For this exercise we took 16 crystals that contain tellurium and calculated their formation energy, volume per atom and density with PET-OMAD-S, using UPET. The results are in the table. The mean atomic mass depended only on the formula, so it was not part of the calculated results.

| crystal | structure | formation energy (eV/atom) | mean atomic mass (u) | volume per atom (Å³) | density (g/cm³) |
|---|---|---|---|---|---|
| Na4Ag4TeSe2S | I4mm | -0.5591 | 70.1 | 21.66 | 5.373 |
| Sr4Te3Se | Pm-3m | -1.7997 | 101.5 | 34.49 | 4.889 |
| Cd6Te2Se3S | Cm | -0.5009 | 99.9 | 29.42 | 5.638 |
| K8Te3Se | Pm-3m | -1.0182 | 64.5 | 42.20 | 2.540 |
| MgZn2Te3 | Imm2 | -0.5336 | 89.6 | 29.71 | 5.011 |
| Mg3ZnGe4Te12 | Pm | -0.2200 | 98.0 | 28.75 | 5.661 |
| Ge3Sn2Te2Se3 | R3m | -0.2560 | 94.7 | 25.36 | 6.202 |
| K2Cu2TeSe | P4mm | -0.5375 | 68.6 | 24.18 | 4.714 |
| Zn5TeSe4 | I-4m2 | -0.6060 | 77.0 | 23.46 | 5.453 |
| Mg5CdTe3Se2S | Cm | -0.9137 | 67.2 | 29.19 | 3.824 |
| ZnPb2TeS2 | I4mm | -0.2773 | 111.9 | 27.47 | 6.766 |
| Sc2Sb2Te5Se | Cm | -0.6877 | 105.0 | 29.62 | 5.889 |
| Mg2ZnCdHg2Te6 | Pmm2 | -0.4381 | 116.1 | 32.98 | 5.846 |
| Zn4TeSe2S | Cm | -0.6130 | 72.4 | 22.87 | 5.255 |
| Pt5Te4 | P2_1/c | -0.2345 | 165.1 | 21.49 | 12.757 |
| SnPb4Te2S3 | I4mm | -0.4289 | 129.9 | 28.34 | 7.612 |

When we sorted the crystals by formation energy, the density mostly rose along with it: where the formation energy was higher, the density was usually higher too. The trend breaks for MgZn2Te3 and Sc2Sb2Te5Se. Although the formation energy of MgZn2Te3 is higher (-0.5336 eV/atom, compared with -0.6877 eV/atom for Sc2Sb2Te5Se), the density of MgZn2Te3 is lower (5.011 g/cm³, compared with 5.889 g/cm³). Among the crystals, 10 contain selenium. Their mean formation energy was -0.7492 eV/atom, while the others had a mean formation energy of -0.3554 eV/atom.